## Elemental crystals: density of states near the Fermi level and Fermi velocity

Calculations with PW91 in SIESTA gave the density of states near the Fermi level and Fermi velocity shown here for 8 elemental crystals. The crystal structures were relaxed beforehand with PBEsol.

| crystal | structure | DOS within 0.2 eV of the Fermi level (states/eV per atom) | mean Fermi velocity (×10⁵ m/s) |
|---|---|---|---|
| Ti | hcp | 1.05 | 2.79 |
| Ti | fcc | 1.64 | 3.58 |
| Co | fcc | 1.12 | 3.85 |
| Pt | fcc | 1.81 | 4.26 |
| Hf | fcc | 1.41 | 4.88 |
| Zr | fcc | 1.42 | 5.13 |
| Rh | fcc | 1.29 | 6.18 |
| Ru | hcp | 0.77 | 7.05 |

The density of states near the Fermi level is highest for Pt (1.81 states/eV per atom) and lowest for Ru (0.77 states/eV per atom). The data give no consistent trend of Fermi velocity with density of states near the Fermi level.